Listed here are maximum atomic spin moment, gap between filled and empty levels and defect formation energy for 7 nitrogen interstitials. The values were obtained from calculations with PBEsol in Quantum ESPRESSO.

| crystal | crystal structure | defect | max. spin moment of an atom (μB) | gap between filled and empty levels (eV) | defect formation energy (eV) |
|---|---|---|---|---|---|
| GaAl3N4 | P-42m | N interstitial, −3% biaxial strain in the (001) plane, cell of 33 atoms | 0.28 | 0.16 | 5.2 |
| ScGaN2 | P3m1 | N interstitial, cell of 37 atoms | 0.25 | 0.36 | 2.3 |
| Li2SnN2 | P-3m1 | N interstitial, cell of 31 atoms | 0.21 | 0.03 | 2.7 |
| Sc3GaInN5 | Cm | N interstitial, cell of 31 atoms | 0.18 | 0.25 | 2.5 |
| YScIn2N4 | Pmmm | N interstitial, cell of 33 atoms | 0.15 | 0.00 | 2.1 |
| AlGaPN | P3m1 | N interstitial, cell of 37 atoms | 0.15 | 0.00 | 0.5 |
| YScN2 | P3m1 | N interstitial, cell of 37 atoms | 0.14 | 0.00 | 2.4 |

- In general, the gap between filled and empty levels is larger where the maximum atomic spin moment is larger.
- Not all crystals follow this pattern. For the N interstitial in GaAl3N4, the maximum atomic spin moment is 0.28 μB and thus larger than the 0.25 μB of the N interstitial in ScGaN2, while the gap between filled and empty levels of the N interstitial in GaAl3N4 (0.16 eV) is smaller than that of the N interstitial in ScGaN2 (0.36 eV).
- The mean maximum atomic spin moment is 0.21 μB for the 4 crystals that contain gallium and 0.17 μB for all others.
- Of the listed crystals, the N interstitial in GaAl3N4 has the largest maximum atomic spin moment, at 0.28 μB, and the N interstitial in YScN2 the smallest, at 0.14 μB.

Neutral defects are assumed throughout, with energies for atoms exchanged with the pure elements.